For each of 12 films with (110) faces, the work function and density of states near the Fermi level were calculated using LDA as implemented in VASP 6.6.1, and the results are collected in the following table. The crystal structures had previously been relaxed with PBEsol.

```
crystal         crystal structure                    film  work function (eV)  DOS within 0.2 eV of the Fermi level (states/eV per atom)
LuH2(110)                fluorite                   8.8 Å               2.271                                                        0.2
ZrNbCN(110)                P4/mmm                   6.7 Å               3.212                                                        0.4
Zr2CN(110)                 P4/mmm                  13.8 Å               3.328                                                        0.3
ScN(110)                rock salt                   4.7 Å               3.670                                                        0.3
LaNi2SiGe(110)               I4mm                   8.2 Å               4.048                                                        0.7
CuSn4(110)                   Ccce                  11.1 Å               4.390                                                        0.5
TiVC2(110)                 P4/mmm                  16.8 Å               4.439                                                        0.4
TiTaSi3Ge(110)                  –  8 Å, Ge at the surface               4.460                                                        0.5
AlFe(110)               CsCl type                  10.3 Å               4.803                                                        1.1
FeNiB(110)                   Fmmm                   7.1 Å               4.925                                                        0.9
FeRh(110)               CsCl type                   4.2 Å               5.141                                                        1.1
NiCu(110)                  P4/mmm                   7.0 Å               5.207                                                        1.7
```

Crystals with a larger work function generally also have a higher density of states near the Fermi level, although the trend is not without exceptions. The trend does not hold for ScN(110) and ZrNbCN(110). The work function is larger for ScN(110) (3.670 eV) than for ZrNbCN(110) (3.212 eV), but the density of states near the Fermi level of ScN(110), 0.3 states/eV per atom, is lower than the 0.4 states/eV per atom of ZrNbCN(110). Across the table, the work function is largest for NiCu(110) (5.207 eV) and smallest for LuH2(110) (2.271 eV). Averaged over the 3 crystals that contain iron, the work function is 4.956 eV. For the other crystals the average is 3.892 eV.